This table gives calculated values of the mean nearest-neighbour distance, lattice parameter c and minimum optical phonon frequency for 6 crystals of space group P-4m2 that contain palladium. The calculations were carried out with SevenNet-l3i5 in SevenNet 0.13.0.

| crystal | mean nearest-neighbour distance (Å) | c (Å) | min. optical phonon at Γ (cm⁻¹) |
|---|---|---|---|
| FeCoNi3Pd3 | 2.5678 | 7.1362 | 77.45 |
| NiPd2SiGe2 | 2.5244 | 8.1356 | 42.44 |
| MnCoNi3Pd3 | 2.5993 | 7.3819 | 93.03 |
| MnCoCu3Pd3 | 2.6341 | 7.7469 | 77.31 |
| TiFeNi3Pd3 | 2.6034 | 7.4097 | 86.65 |
| Mg3Au8Pd | 2.8209 | 8.0359 | −48.19 |

Among the crystals in the table, NiPd2SiGe2 has the largest lattice parameter c, at 8.1356 Å, and FeCoNi3Pd3 the smallest, at 7.1362 Å. A higher minimum optical phonon frequency usually goes together with a smaller lattice parameter c in this table.

Not every pair follows this rule. With 42.44 cm⁻¹ against −48.19 cm⁻¹, NiPd2SiGe2 has a higher minimum optical phonon frequency than Mg3Au8Pd, but its lattice parameter c is larger: 8.1356 Å compared with 8.0359 Å. The 3 crystals that contain cobalt have a mean lattice parameter c of 7.4217 Å, compared with 7.8604 Å for the others. In the table of phonon frequencies, a negative value stands for an imaginary frequency. An imaginary frequency means that the structure is not stable in this form.